# Table of minimum direct gaps for crystals that contain fluorine

The minimum direct gaps given here for 14 crystals that contain fluorine were calculated, with PBE0@PBE as the method and GPAW 26.7.0 as the code. All structures were first relaxed with r2SCAN and then used as they were. Keep in mind that the mean atomic mass comes from the formula alone, not from the calculations.

| crystal | structure | mean atomic mass (u) | minimum direct gap (eV) |
|---|---|---|---|
| YOF | R-3m | 41 | 7.591 |
| CaF2 | fluorite | 26 | 10.506 |
| NaSbF6 | Fm-3m | 32 | 8.508 |
| CaF2 | P4/mmm | 26 | 9.218 |
| Sn2OF2 | P4_2/nmc | 58 | 3.870 |
| CaF2 | rutile | 26 | 9.813 |
| CaF2 | Pnma | 26 | 10.783 |
| BeF2 | P3_121 | 16 | 11.778 |
| Cs2PtF6 | Fm-3m | 64 | 5.678 |
| Cs2SiF6 | Fm-3m | 45 | 10.156 |
| K2NaAlF6 | Fm-3m | 24 | 10.311 |
| Tl3GeF7 | P4/mbm | 74 | 5.479 |
| In2SiF6 | Fm-3m | 41 | 5.401 |
| K3SeO4F | I4/mcm | 31 | 7.071 |

In most cases, the crystal with the higher mean atomic mass has the smaller minimum direct gap. An example that does not fit is Cs2SiF6, whose mean atomic mass (45 u) is higher than that of K3SeO4F (31 u), although its minimum direct gap (10.156 eV) is larger than that of K3SeO4F (7.071 eV).

CaF2 (Pnma) and K2NaAlF6 are another exception. CaF2 (Pnma) has the higher mean atomic mass (26 u against 24 u), yet its minimum direct gap is larger than that of K2NaAlF6 (10.783 eV against 10.311 eV). The mean minimum direct gap is 6.177 eV among the 3 crystals that contain oxygen and 8.876 eV among all others.